### On the defect formation energy and density of states near the Fermi level of helium interstitials

Set out below are the defect formation energy and density of states near the Fermi level of 8 helium interstitials. Every value was calculated with VASP 6.6.1, using r2SCAN.

| crystal | crystal structure | defect | defect formation energy (eV) | DOS within 0.4 eV of the Fermi level (states/eV per atom) |
|---|---|---|---|---|
| ThAu2 | P6/mmm | He interstitial, cell of 37 atoms | 2.078 | 0.62 |
| TiOsP | P-62m | He interstitial, cell of 28 atoms | 3.187 | 0.45 |
| AgPd2Sn | P4/mmm | He interstitial, cell of 33 atoms | 2.769 | 0.44 |
| Nb3S4 | P6_3/m | He interstitial, cell of 29 atoms | 0.011 | 0.40 |
| Sc4Ir7Si6 | Im-3m | He interstitial, cell of 35 atoms | 2.689 | 0.37 |
| ThLuAl6 | P-6m2 | He interstitial, cell of 25 atoms | 3.092 | 0.34 |
| MoN | P6_3mc | He interstitial, cell of 33 atoms | 4.354 | 0.32 |
| Ge5C | P3m1 | He interstitial, cell of 25 atoms | 0.904 | 0.09 |

One looks in vain here for a systematic link between the density of states near the Fermi level and the defect formation energy. The defects are neutral, and their energies refer to atoms exchanged with the pure elements.